Mean nearest-neighbour distance and density of crystals of space group P6_3mc

6 crystals of space group P6_3mc with their mean nearest-neighbour distance and density, calculated with PBEsol+D3 in GPAW.

```
crystal  mean nearest-neighbour distance (Å)  density (g/cm³)
CdS                                     2.50            5.005
Ga2SeS                                  2.40            4.645
ZnTe                                    2.60            5.934
SiC                                     1.88            3.221
ZnS                                     2.30            4.320
H4NF                                    1.15            1.062
```

Without exception, the crystals fall in the same order by density as by mean nearest-neighbour distance. The largest mean nearest-neighbour distance belongs to ZnTe at 2.60 Å, the smallest mean nearest-neighbour distance to H4NF at 1.15 Å.